## Computed maximum gap near the Fermi level, change in volume per atom and distance to the site's neighbours across point defects in crystals that contain arsenic

This section collects maximum gap near the Fermi level, change in volume per atom and distance to the site's neighbours for 8 point defects in crystals that contain arsenic. The values are results of LDA calculations carried out with VASP 6.6.1.

\begin{tabular}{lrrrrr}
\hline
crystal & crystal structure & defect & max. gap near the Fermi level (eV) & change in volume (\%) & mean distance to neighbours (Å) \\
\hline
AlAs & zinc blende & 25\% Sn & 0.505 & 6.889 & 2.653 \\
AlGa2AsP2 & P3m1 & In-doped, cell of 24 atoms & 1.319 & 1.973 & 2.512 \\
Ga5As4P & I-4 & In-doped, cell of 30 atoms & 0.687 & 1.462 & 2.570 \\
Ga3As2P & P3m1 & 8.33\% Se & 0.569 & 1.156 & 2.515 \\
Al4GaAs5 & Imm2 & 20\% Ge & 0.318 & 0.723 & 2.464 \\
Ga4AsP3 & P-4m2 & Zn-doped, cell of 32 atoms & 1.084 & -0.284 & 2.356 \\
GaIn2AsP2 & P3m1 & Zn-doped, cell of 24 atoms & 0.482 & -0.308 & 2.411 \\
Al3As2P & I-4m2 & N-doped, cell of 30 atoms & 1.250 & -4.383 & 1.978 \\
\hline
\end{tabular}

Comparing the maximum gap near the Fermi level with the distance to the site's neighbours across the table reveals no consistent pattern. At the upper end of the maximum gap near the Fermi level column stands In-doped AlGa2AsP2 with 1.319 eV. At the lower end stands Al4GaAs5 with 20% Ge with 0.318 eV.